## Results for point defects in crystals that contain oxygen: maximum atomic spin moment and maximum gap near the Fermi level

This table gives calculated values of the maximum atomic spin moment and maximum gap near the Fermi level for 16 point defects in crystals that contain oxygen. All calculations were carried out with r2SCAN in the unnamed plane-wave code.

```
crystal	crystal structure	defect	max. spin moment of an atom (μB)	max. gap near the Fermi level (eV)
Na4SeSO8	F222	Na interstitial, cell of 29 atoms	0.29	1.789
SiO2	P4_12_12	12.5% Au	0.25	2.805
LuAl2GaO6	R3	Al vacancy (site 2 of 2), cell of 39 atoms	0.40	4.189
YCuO2	R-3m	Cd-doped, cell of 28 atoms	0.12	1.374
Cd2SnO4	Pbam	Ag-doped, cell of 28 atoms	0.42	0.529
BaNi2As2O8	R-3	P-doped, cell of 52 atoms	1.69	2.725
TaFePb2O6	Fm-3m	Pb vacancy, cell of 39 atoms	3.70	0.845
ZrHfGe2O8	I-4	Ge vacancy (site 1 of 2), cell of 23 atoms	0.76	3.153
MgO	rock salt	6.25% Au	0.50	1.770
In2CdO4	spinel	6.25% Mg	0.08	1.570
BiVO4	I4_1/a	close pair of Cl dopants, cell of 24 atoms	1.35	1.612
La2Ti2O7	Fd-3m	V-doped, cell of 44 atoms	0.81	1.580
MgO2	Pa-3	Sc-doped, cell of 48 atoms	0.12	3.314
GeO2	Pbcn	Co-doped, cell of 24 atoms	3.21	1.498
Mg2ZnO3	P-3m1	Cu-doped, cell of 54 atoms	0.67	2.399
Ta2NiO6	P4_2/mnm	12.5% Cr	2.56	2.081
```

For this set of crystals, the maximum gap near the Fermi level neither rises nor falls consistently with the maximum atomic spin moment. Of the crystals in the table, the Al vacancy in LuAl2GaO6 has the largest maximum gap near the Fermi level (4.189 eV) and Ag-doped Cd2SnO4 the smallest maximum gap near the Fermi level (0.529 eV).